This table holds calculated band gap and ionisation energy for 7 films that contain sulfur. The method was WC, and the program PySCF. Before these calculations, the structures were relaxed with PBE, which is not the method used here.

```
crystal         crystal structure                    film  band gap (eV)  ionisation energy (eV)
Li2S(110)            antifluorite                  10.1 Å           3.53                    5.49
Ge4SnTe4S(010)                 Cm                   6.3 Å           0.65                    4.92
Ge2TeS(010)                    Cm                   6.0 Å           0.83                    4.97
Zn3Se2S(110)                    –  12 Å, S at the surface           1.51                    5.62
In2S3(10-11)                 R-3c                   5.5 Å           1.30                    6.00
GeSnTeS(010)                   Cm                   8.4 Å           0.82                    4.71
BaAg2SnS4(001)               I222                  12.5 Å           0.79                    5.04
```

The data show that a larger band gap is usually found alongside a higher ionisation energy. Against the tendency, In2S3(10-11) shows a higher ionisation energy than Li2S(110) (6.00 eV against 5.49 eV) together with a smaller band gap (1.30 eV against 3.53 eV).